### Computed density of states near the Fermi level, mean nearest-neighbour distance, density and formation energy across a set of crystals of four elements

This table reports the density of states near the Fermi level, mean nearest-neighbour distance, density and formation energy of 9 crystals of four elements, calculated with r2SCAN using the unnamed plane-wave code.

```
crystal            DOS within 0.2 eV of the Fermi level (states/eV per atom)  mean nearest-neighbour distance (Å)  density (g/cm³)  formation energy (eV/atom)
HfTi2WSi4 (Pmm2)                                                         0.5                               2.6271             7.60                      −0.308
Hf2TiTaSi4 (Pmm2)                                                        0.5                               2.6487             8.90                      −0.392
V3Ga2WC2 (P3m1)                                                          0.5                               2.1939             8.55                      −0.465
Ac4CuHgGe2 (R-3m)                                                        0.9                               3.3041             9.17                      −0.492
HfTaMoC3 (P3m1)                                                          0.4                               2.2247            12.09                      −0.617
Hf4BiAsP2 (P-6m2)                                                        0.2                               2.6412            11.02                      −1.128
ZrV3CN3 (Amm2)                                                           0.4                               2.0318             6.38                      −1.136
Ti2MoCN2 (P3m1)                                                          0.5                               2.1077             6.52                      −1.213
KYCuO3 (Imm2)                                                            0.2                               2.0588             4.97                      −2.073
```

There is a general tendency for the mean nearest-neighbour distance to be larger where the formation energy is higher. This does not hold for HfTi2WSi4 compared with Ac4CuHgGe2. With a higher formation energy, −0.308 eV/atom versus −0.492 eV/atom, HfTi2WSi4 nonetheless has a smaller mean nearest-neighbour distance, 2.6271 Å versus 3.3041 Å. Among these crystals, HfTi2WSi4 has the highest formation energy, −0.308 eV/atom, and KYCuO3 the lowest formation energy, −2.073 eV/atom.